Crystals of space group P-6m2, calculated density and volume per atom

Calculated values of density and volume per atom for 9 crystals of space group P-6m2 follow. Method: PBE. Program: VASP. The mean atomic mass is not calculated but follows from the formula.

| crystal | density (g/cm³) | volume per atom (Å³) | mean atomic mass (u) |
|---|---|---|---|
| Zn5O3 | 4.89 | 15.92 | 46.86 |
| In2BAs3 | 5.54 | 23.26 | 77.54 |
| ScTa3F | 9.73 | 20.72 | 121.36 |
| La2Zr3O | 6.41 | 24.49 | 94.58 |
| Si2Se | 3.79 | 19.76 | 45.05 |
| LiSi2B3 | 2.13 | 12.38 | 15.92 |
| Hf3Si2N | 10.40 | 16.12 | 100.94 |
| Ti3Al | 4.13 | 17.14 | 42.65 |
| TbBeC | 7.96 | 12.52 | 59.98 |

The density ranges from 2.13 g/cm³ for LiSi2B3 to 10.40 g/cm³ for Hf3Si2N. Mean atomic mass and density tend to rise together: a higher mean atomic mass mostly means a higher density. In2BAs3 and TbBeC run against the tendency. In2BAs3 has the higher mean atomic mass, 77.54 u against 59.98 u, yet the lower density, 5.54 g/cm³ against 7.96 g/cm³. More room per atom makes In2BAs3 the less dense crystal: 23.26 Å³, compared with 12.52 Å³ for TbBeC. This more than offsets its heavier atoms.

PBE usually gives volumes slightly larger than measured, and so densities slightly too low.